### Crystals that contain nitrogen and their Fermi velocities

For 12 crystals that contain nitrogen, the Fermi velocities given below were obtained from r2SCAN+rVV10 calculations carried out in VASP. The calculations were performed on structures relaxed beforehand with PBE. The mean atomic mass is included for reference. It is derived from the formula rather than from the calculations.

| crystal | structure | mean atomic mass (u) | mean Fermi velocity (×10⁵ m/s) |
|---|---|---|---|
| TaMoCN | P3m1 | 75.7 | 3.7 |
| CrN | WC type | 33.0 | 3.3 |
| TiMoN2 | P-3m1 | 43.0 | 3.7 |
| MgRuN2 | R3m | 38.3 | 1.9 |
| In2SbN | P-4m2 | 91.4 | 5.2 |
| NbVCN | P3m1 | 42.5 | 3.5 |
| TaWSiN | Pmm2 | 101.7 | 4.8 |
| FeN | NiAs type | 34.9 | 4.3 |
| VWCN | R3m | 65.2 | 4.6 |
| Hf2PN | R-3m | 100.5 | 4.3 |
| EuGeN2 | P3m1 | 63.2 | 1.4 |
| WN | WC type | 98.9 | 7.2 |

Among these crystals, WN has the highest Fermi velocity (7.2 ×10⁵ m/s) and EuGeN2 the lowest Fermi velocity (1.4 ×10⁵ m/s). A higher mean atomic mass is, for most entries, accompanied by a higher Fermi velocity. The trend does not hold for EuGeN2 and FeN. Although the mean atomic mass of EuGeN2, 63.2 u, is higher than that of FeN, 34.9 u, the Fermi velocity of EuGeN2 (1.4 ×10⁵ m/s) is lower than that of FeN (4.3 ×10⁵ m/s). For the crystals that contain tungsten, 3 in number, the Fermi velocity averages 5.5 ×10⁵ m/s. The others average 3.5 ×10⁵ m/s. Although the mean atomic mass of Hf2PN, 100.5 u, is almost equal to that of WN, 98.9 u, their Fermi velocities differ clearly, at 4.3 ×10⁵ m/s and 7.2 ×10⁵ m/s.